**Crystals that contain manganese compared by degree of spin polarisation near the Fermi level and maximum atomic spin moment**

We ran LDA calculations in FLEUR for 19 crystals that contain manganese, and the table gives their degree of spin polarisation near the Fermi level and maximum atomic spin moment. Structural relaxation was done beforehand, with PBEsol. The mean atomic mass needs no calculation, since the formula already fixes it.

| crystal | structure | degree of spin polarisation (%) | mean atomic mass (u) | max. spin moment of an atom (μB) |
|---|---|---|---|---|
| MnRuAs | P-62m | 14.7 | 76.98 | 3.4 |
| MnFe5 | P-3m1 | 47.0 | 55.69 | 2.0 |
| MnNiPd2 | Pmm2 | 25.5 | 81.62 | 3.2 |
| MnPb | CsCl type | 66.6 | 131.07 | 3.6 |
| MnCo2Ni | P4/mmm | 46.2 | 57.87 | 1.9 |
| LuScMn2O6 | P-3m1 | 30.7 | 42.58 | 3.1 |
| MnFe3B4 | Pm | 63.9 | 33.21 | 1.5 |
| MnBe3 | Cu3Au type | 60.0 | 20.49 | 0.8 |
| Mn2CoRhGe2 | P-6m2 | 7.7 | 69.50 | 2.5 |
| Mn3Si | Cu3Au type | 53.1 | 48.22 | 1.5 |
| Mn2NiCuSb2 | R3m | 15.4 | 79.27 | 3.7 |
| MnFePt6 | P4/mmm | 9.4 | 160.16 | 3.5 |
| Mn3GaN | Pm-3m | 16.6 | 49.71 | 0.8 |
| MnFePd3Pt3 | Amm2 | 4.6 | 126.91 | 3.6 |
| Nb2MnFe | P4/mmm | 43.2 | 74.15 | 0.8 |
| MnFeMo2 | P4/mmm | 22.7 | 75.67 | 1.6 |
| CaMn2Se3 | P-3m1 | 27.2 | 64.48 | 4.2 |
| MnPd3 | Cu3Au type | 13.6 | 93.55 | 3.6 |
| CaMn2Sb2 | P-3m1 | 32.9 | 78.69 | 2.7 |

There is a tendency for the maximum atomic spin moment to be larger in crystals whose mean atomic mass is higher. Compare MnNiPd2 with CaMn2Se3. With 81.62 u, MnNiPd2 has a higher mean atomic mass than CaMn2Se3 (64.48 u), and still its maximum atomic spin moment of 3.2 μB is smaller than that of CaMn2Se3, which is 4.2 μB. Of the crystals in the table, 3 contain palladium. Their mean maximum atomic spin moment is 3.5 μB, and that of the others is 2.4 μB. MnRuAs and MnFeMo2 have nearly the same mean atomic mass (76.98 u and 75.67 u) but clearly different maximum atomic spin moments: 3.4 μB and 1.6 μB.